For 6 crystals of four elements, the mean nearest-neighbour distance and formation energy listed here were obtained from calculations with r2SCAN, carried out in GPAW. It should be understood that the mean atomic mass follows from the formula and is not a calculated result. Calculations of this kind do not show whether all of these crystals can be made, and some of them exist only on paper.

| crystal | structure | mean nearest-neighbour distance (Å) | mean atomic mass (u) | formation energy (eV/atom) |
|---|---|---|---|---|
| Zr2Hf3Ti2Si5 | C2 | 2.72 | 79.5 | -0.4135 |
| In4Cu4Se7S | Imm2 | 2.43 | 81.1 | -0.5681 |
| BeCd2SeS2 | P3m1 | 2.35 | 62.8 | -0.7750 |
| TiCo2SnO6 | R3 | 1.97 | 38.0 | -1.9573 |
| SiGeSn2O8 | Immm | 1.86 | 38.8 | -2.0053 |
| Cs2KAgF6 | Fm-3m | 2.37 | 52.7 | -2.2933 |

Of the crystals in the table, Zr2Hf3Ti2Si5 has the largest mean nearest-neighbour distance, at 2.72 Å, and SiGeSn2O8 the smallest, at 1.86 Å. The mean nearest-neighbour distance generally increases with the mean atomic mass. Where the mean atomic mass is higher, the mean nearest-neighbour distance is for the most part larger too. An exception is found in In4Cu4Se7S and Zr2Hf3Ti2Si5. The mean atomic mass of In4Cu4Se7S is higher (81.1 u against 79.5 u), but its mean nearest-neighbour distance, at 2.43 Å, is smaller than that of Zr2Hf3Ti2Si5, at 2.72 Å.